## Calculated change in volume per atom and distance to the site's neighbours of point defects in crystals that contain silicon

The following table covers 18 point defects in crystals that contain silicon. Their change in volume per atom and distance to the site's neighbours are not measured values but results of PET-OMat-S calculations that I carried out with UPET 0.3.1.

| crystal | crystal structure | defect | change in volume (%) | mean distance to neighbours (Å) |
|---|---|---|---|---|
| Si3SnC4 | Amm2 | As-doped, cell of 32 atoms | 4.39 | 2.29 |
| ZrSiO4 | I4_1/amd | Sb-doped, cell of 36 atoms | 3.56 | 1.88 |
| Si3Ge3N8 | P-6 | In-doped, cell of 28 atoms | 3.34 | 2.05 |
| TiSi | Cmmm | 25% Ge | 3.00 | 2.79 |
| WSi2 | I4/mmm | 25% Ga, −0.5% biaxial strain in the (001) plane | 2.89 | 2.66 |
| Y2Si2O7 | C2/m | Sr-doped, cell of 33 atoms | 2.43 | 2.54 |
| SiC | wurtzite | Sb-doped, cell of 36 atoms | 2.35 | 2.09 |
| Si5Ge3 | P-43m | 5% Sb | 2.00 | 2.64 |
| SiGe | Imm2 | 20% As | 1.47 | 2.52 |
| SiO2 | C2/c | N-doped, cell of 24 atoms | 1.37 | 1.69 |
| In2SiGeO7 | Cm | Hg-doped, cell of 44 atoms | 1.28 | 2.41 |
| Si3N4 | P6_3/m | 5.56% Al | 1.08 | 1.85 |
| HfTaSi | Amm2 | 8.33% Y | 1.02 | 2.97 |
| ZnAg2SiS4 | Pc | Se-doped, cell of 32 atoms | 0.94 | 2.53 |
| CoCuSi4 | R-3m | As-doped, +4.5% biaxial strain in the (0001) plane, cell of 24 atoms | 0.68 | 2.67 |
| Ta2VSi3C6 | P3m1 | 4.17% N | −0.34 | 1.96 |
| Si | C2/m | P-doped, cell of 32 atoms | −0.61 | 2.36 |
| Mg4SiGe | R-3m | 25% Li, +1.6% biaxial strain in the (0001) plane | −1.63 | 2.77 |

Sorting the crystals by distance to the site's neighbours does not bring their changes in volume per atom into any recognizable pattern. At 2.97 Å, the distance to the site's neighbours of HfTaSi with 8.33% Y is the largest in the set. The smallest distance to the site's neighbours belongs to N-doped SiO2, with 1.69 Å. Although the distance to the site's neighbours is almost equal for TiSi with 25% Ge (2.79 Å) and Mg4SiGe with 25% Li (2.77 Å), the change in volume per atom is 3.00 % for TiSi with 25% Ge and −1.63 % for Mg4SiGe with 25% Li.